### Calculated shear modulus and minimum optical phonon frequency of crystals that contain palladium

In the table, 8 crystals that contain palladium appear with their shear modulus and minimum optical phonon frequency. Each value was calculated with PET-MAD-S 1.6 in UPET 0.3.1.

| crystal | shear modulus (GPa) | min. optical phonon at Γ (cm⁻¹) |
|---|---|---|
| ZnAl6Pd (Pmmm) | 44 | 96.2 |
| CdPd2Pt (C2/m) | 45 | 81.7 |
| BaCaPd2Si2 (Pmm2) | 22 | 76.6 |
| GaPd2Sb (Pmn2_1) | 37 | 72.9 |
| PdPt4 (C2/m) | 34 | 68.2 |
| PdPtSbAs (P3m1) | 23 | 64.8 |
| LaPdRuSn2 (I-4m2) | 11 | 59.2 |
| Au3PdSn2 (C2/m) | 17 | 25.8 |

Of all entries, ZnAl6Pd had the highest minimum optical phonon frequency (96.2 cm⁻¹) and Au3PdSn2 the lowest minimum optical phonon frequency (25.8 cm⁻¹). On the whole, the shear modulus was higher where the minimum optical phonon frequency was higher. This did not hold for BaCaPd2Si2 and PdPt4. Although the minimum optical phonon frequency was higher for BaCaPd2Si2 (76.6 cm⁻¹) than for PdPt4 (68.2 cm⁻¹), the shear modulus of BaCaPd2Si2 (22 GPa) was lower than that of PdPt4 (34 GPa). It should be kept in mind that calculations like these do not show whether all of these crystals can be made. Some exist only on paper.